### Net spin moment per atom outside the frozen 4f shells, lattice parameter c and lattice parameter b of crystals of space group Pnma that contain carbon: calculated values

For 10 crystals of space group Pnma that contain carbon, the net spin moment per atom outside the frozen 4f shells, lattice parameter c and lattice parameter b were calculated with PBE, using VASP, and are listed below.

```
crystal   net moment per atom, without frozen 4f (μB)   c (Å)  b (Å)
NdFe4C                                          1.135  11.151  5.089
TmFePd3C                                        0.281  11.716  5.311
Dy2CrBC                                         0.154  10.244  5.132
Pr2CrC2                                         0.081  10.276  5.359
Tm2CrC2                                         0.015   9.636  4.970
Er2VC2                                          0.000   9.845  5.031
Er2FeBC                                         0.000   9.708  5.023
TbYVC2                                          0.000   9.968  5.111
TmCrC2                                          0.000  10.081  3.412
TbMnBC                                          0.000  10.053  3.658
```

The net spin moment per atom outside the frozen 4f shells and the lattice parameter c tend to rise together: where the net spin moment per atom outside the frozen 4f shells is larger, the lattice parameter c is mostly larger as well. Compared with TbYVC2, Tm2CrC2 has a larger net spin moment per atom outside the frozen 4f shells (0.015 μB against 0.000 μB) but a lattice parameter c that is smaller (9.636 Å against 9.968 Å). This pair runs against the tendency.